Each row below is one of 11 crystals that contain sulfur, with its density and band gap as calculated by VASP using PBE+D3(BJ).

| crystal | density (g/cm³) | band gap (eV) |
|---|---|---|
| BeS (zinc blende) | 2.4 | 3.06 |
| Na2S (antifluorite) | 1.9 | 2.64 |
| CaS (rock salt) | 2.7 | 2.28 |
| ZnS (P3_221) | 4.6 | 1.60 |
| CdS (zinc blende) | 4.8 | 1.13 |
| PbS (P4/nmm) | 7.3 | 0.92 |
| Sn5Se6S4 (P1) | 5.4 | 0.85 |
| TiS2 (CdI2 type) | 3.4 | 0.00 |
| Au2S3 (P-3m1) | 8.8 | 0.00 |
| PbS (CsCl type) | 8.5 | 0.00 |
| TiS2 (P-3m1) | 3.4 | 0.00 |

Of all entries, Na2S has the lowest density and Au2S3 the highest, at 1.9 g/cm³ and 8.8 g/cm³ respectively. Looking at density and band gap side by side, most crystals with a higher density show a smaller band gap.

The trend does not hold for PbS (P4/nmm) and TiS2 (CdI2 type). PbS (P4/nmm) has a higher density than TiS2 (CdI2 type) (7.3 g/cm³ and 3.4 g/cm³). Its band gap of 0.92 eV is still larger than the 0.00 eV of TiS2 (CdI2 type). A further case is CdS compared with TiS2 (P-3m1). Here CdS has the higher density, 4.8 g/cm³ against 3.4 g/cm³, and still its band gap (1.13 eV) is larger than that of TiS2 (P-3m1) (0.00 eV).